For 11 crystals that contain oxygen, we calculated the degree of spin polarisation near the Fermi level and net spin moment per atom with PBE, using SIESTA. The results are collected in the table below. Relaxation of the crystal structures had been carried out earlier, with PBEsol.

```json
[
  {"crystal": "CaHfFe2O6", "structure": "R32", "degree of spin polarisation (%)": 75.9, "net moment per atom (μB)": 0.592},
  {"crystal": "Sr2FeWO6", "structure": "Fm-3m", "degree of spin polarisation (%)": 100.0, "net moment per atom (μB)": 0.400},
  {"crystal": "Sr2CrO4", "structure": "I4/mmm", "degree of spin polarisation (%)": 96.1, "net moment per atom (μB)": 0.285},
  {"crystal": "TiFeO3", "structure": "Cmcm", "degree of spin polarisation (%)": 99.5, "net moment per atom (μB)": 0.800},
  {"crystal": "TiTaO4", "structure": "Cmmm", "degree of spin polarisation (%)": 39.5, "net moment per atom (μB)": 0.086},
  {"crystal": "Sr2FeSO6", "structure": "Fm-3m", "degree of spin polarisation (%)": 96.8, "net moment per atom (μB)": 0.404},
  {"crystal": "VBO3", "structure": "R-3c", "degree of spin polarisation (%)": 100.0, "net moment per atom (μB)": 0.400},
  {"crystal": "BiFeO3", "structure": "R3m", "degree of spin polarisation (%)": 56.7, "net moment per atom (μB)": 0.681},
  {"crystal": "SrCaHfRuO6", "structure": "I-4", "degree of spin polarisation (%)": 98.7, "net moment per atom (μB)": 0.200},
  {"crystal": "VCrO4", "structure": "Cmmm", "degree of spin polarisation (%)": 98.2, "net moment per atom (μB)": 0.500},
  {"crystal": "HfRuPb2O6", "structure": "I4mm", "degree of spin polarisation (%)": 90.0, "net moment per atom (μB)": 0.200}
]
```

Sorting the crystals by degree of spin polarisation near the Fermi level does not bring any clear order into their net spin moments per atom. With almost equal degrees of spin polarisation near the Fermi level (100.0 % for Sr2FeWO6, 99.5 % for TiFeO3), the two crystals still differ distinctly in net spin moment per atom: 0.400 μB against 0.800 μB. The 4 crystals that contain strontium have a mean degree of spin polarisation near the Fermi level of 97.9 %, the others one of 80.0 %.